Each row is one of 15 crystals that contain tantalum. The formation energy and heat capacity at 300 K come from calculations with PET-OMAD-S. The program was UPET 0.3.1.

| crystal | structure | formation energy (eV/atom) | isobaric heat capacity at 300 K (J/(K·mol of atoms)) |
|---|---|---|---|
| Hf3TaB8 | P6/mmm | −0.979 | 16.86 |
| HfTa3C4 | Pm-3m | −0.792 | 18.59 |
| ZrTa2C3 | I4/mmm | −0.801 | 18.60 |
| HfTa2C3 | I4/mmm | −0.825 | 18.67 |
| Zr3TaC4 | Pm-3m | −0.911 | 18.86 |
| HfTaN2 | P-3m1 | −1.319 | 20.30 |
| Ta3B2 | P4/mbm | −0.725 | 20.46 |
| Ta2Be | I4/mcm | −0.153 | 21.50 |
| Ta2AsP | Pc | −0.797 | 22.68 |
| TaAs2 | C2/m | −0.521 | 23.61 |
| TaW2 | Fmmm | −0.045 | 24.04 |
| Ta3Sb | Pm-3n | −0.146 | 24.32 |
| TaPt | Pmma | −0.661 | 24.47 |
| TaNb | CsCl type | 0.003 | 24.48 |
| Ta3Au | Pm-3n | −0.084 | 24.65 |

Here heat capacity at 300 K and formation energy mostly rise together. A higher heat capacity at 300 K usually comes with a higher formation energy. HfTaN2 is an exception. Its heat capacity at 300 K is higher than that of HfTa3C4 (20.30 J/(K·mol of atoms) against 18.59 J/(K·mol of atoms)). Yet its formation energy is lower: −1.319 eV/atom against −0.792 eV/atom.

Take the averages. The 4 crystals that contain hafnium come to 18.61 J/(K·mol of atoms) in heat capacity at 300 K, and the rest to 22.52 J/(K·mol of atoms). A near match in heat capacity at 300 K (24.47 J/(K·mol of atoms) for TaPt, 24.48 J/(K·mol of atoms) for TaNb) does not mean a near match in formation energy. Here it is −0.661 eV/atom against 0.003 eV/atom.